**Results for films with (111) faces: electron affinity, ionisation energy and band gap**

Listed are 11 films with (111) faces with their electron affinity, ionisation energy and band gap, each calculated with PBEsol in VASP.

| crystal | crystal structure | film | electron affinity (eV) | ionisation energy (eV) | band gap (eV) |
|---|---|---|---|---|---|
| Mg3BeSi2(111) | – | 15 Å, Be at the surface | 4.59 | 4.8 | 0.22 |
| Cu2O(111) | Pn-3m | 7.4 Å | 4.33 | 4.9 | 0.59 |
| Ge(111) | diamond | 19.7 Å, H-capped | 4.11 | 4.3 | 0.21 |
| Si(111) | diamond | 15.8 Å, H-capped | 3.93 | 4.7 | 0.77 |
| Si4H(111) | – | 13 Å, H-capped, H at the surface | 3.87 | 4.7 | 0.86 |
| Cs2HfCl6(111) | Fm-3m | 17.8 Å | 2.63 | 6.8 | 4.17 |
| Mg2OsH6(111) | Fm-3m | 7.6 Å | 2.02 | 5.2 | 3.15 |
| Li2Te(111) | antifluorite | 11.2 Å | 1.82 | 4.5 | 2.72 |
| CaF2(111) | fluorite | 6.3 Å | 1.36 | 8.1 | 6.71 |
| SrF2(111) | fluorite | 16.6 Å | 1.24 | 7.7 | 6.50 |
| K2S(111) | antifluorite | 17.0 Å | 1.08 | 3.3 | 2.18 |

Of the crystals listed, CaF2(111) has the highest ionisation energy, at 8.1 eV, and K2S(111) the lowest ionisation energy, at 3.3 eV. Crystals with a higher ionisation energy tend to have a larger band gap as well. A counterexample is Mg3BeSi2(111), whose ionisation energy of 4.8 eV is higher than the 3.3 eV of K2S(111), while its band gap, 0.22 eV, is smaller than the 2.18 eV found for K2S(111).